Calculated electron affinity, minimum direct gap and ionisation energy of sheets that contain chlorine

We calculate the electron affinity, minimum direct gap and ionisation energy of 8 sheets that contain chlorine with HSE06@PBE in GPAW, and the table below gives the results. These calculations start from structures that we relax beforehand with rev-vdW-DF2.

```
crystal          form  electron affinity (eV)  minimum direct gap (eV)  ionisation energy (eV)
WCl2O2   single layer                    5.67                    3.365                    9.00
GeSnPCl      2 layers                    4.38                    1.727                    5.80
Ge2NCl   single layer                    4.30                    1.713                    5.73
PbCl2    single layer                    3.99                    4.668                    8.05
CdSnCl4  single layer                    3.42                    4.396                    7.34
ZnCl2        4 layers                    3.13                    5.754                    8.84
MgCl2        2 layers                    1.90                    7.306                    9.16
CaCl2        5 layers                    1.84                    7.027                    8.84
```

MgCl2 has the largest minimum direct gap in the table, 7.306 eV, and Ge2NCl has the smallest minimum direct gap, 1.713 eV. The electron affinity tends to fall as the minimum direct gap rises: where the minimum direct gap is larger, the electron affinity is mostly smaller. WCl2O2 and Ge2NCl go against this tendency. The minimum direct gap of WCl2O2 is larger (3.365 eV against 1.713 eV), yet its electron affinity is larger (5.67 eV against 4.30 eV).